Table lists 6 crystals with the cubic perovskite structure that contain hydrogen with volume per atom and band gap, calculated with LDA in Quantum ESPRESSO 7.5. Mean atomic mass is not a calculated result. It follows from the formula.

| crystal | volume per atom (Å³) | band gap (eV) | mean atomic mass (u) |
|---|---|---|---|
| CsSrH3 | 21.0 | 2.3 | 44.71 |
| LiPbH3 | 10.0 | 0.0 | 43.43 |
| RbZnH3 | 11.3 | 0.0 | 30.77 |
| BaLiH3 | 11.9 | 2.0 | 29.46 |
| RbMgH3 | 12.9 | 2.1 | 22.56 |
| LiSrH3 | 10.1 | 1.5 | 19.52 |

- The largest volume per atom belongs to CsSrH3 (21.0 Å³) and the smallest to LiPbH3 (10.0 Å³).
- In most rows a larger volume per atom goes with a larger band gap.
- RbZnH3 vs LiSrH3: the volume per atom of RbZnH3 is larger (11.3 Å³ vs 10.1 Å³), its band gap smaller (0.0 eV vs 1.5 eV). Contrary to the trend.

As is usual for LDA, volumes are slightly underestimated and densities correspondingly slightly overestimated.